# Crystals of space group Cc: mean nearest-neighbour distance and formation energy

For 8 crystals of space group Cc, the table gives the mean nearest-neighbour distance and formation energy that MACE-MPA-0+D3(BJ) calculations in MACE yield. The calculations do not produce the mean atomic mass. It follows from the formula.

```
crystal   mean nearest-neighbour distance (Å)  mean atomic mass (u)  formation energy (eV/atom)
InP3O9                                 1.5691                  27.1                      -2.278
AlIn2Sb3                               2.7058                 103.7                      -0.059
Zn4Se3S                                2.3916                  66.3                      -0.727
SiGeO4                                 1.6690                  27.5                      -2.371
AlIn2As3                               2.5188                  80.2                      -0.255
HfSiN2O                                1.7248                  50.1                      -1.925
AlIn2P3                                2.4309                  58.3                      -0.312
Al3SbP2                                2.4016                  44.1                      -0.385
```

Of all entries, AlIn2Sb3 has the largest mean nearest-neighbour distance, at 2.7058 Å, and InP3O9 the smallest mean nearest-neighbour distance, at 1.5691 Å. As a rule, the mean nearest-neighbour distance is larger where the formation energy is higher.

InP3O9 runs against this tendency: its formation energy is higher than that of SiGeO4 (-2.278 eV/atom against -2.371 eV/atom), yet its mean nearest-neighbour distance is smaller (1.5691 Å against 1.6690 Å). The series AlIn2P3 2.4309 Å, AlIn2As3 2.5188 Å, AlIn2Sb3 2.7058 Å replaces one element by heavier members of its group, and the mean nearest-neighbour distance rises at every step.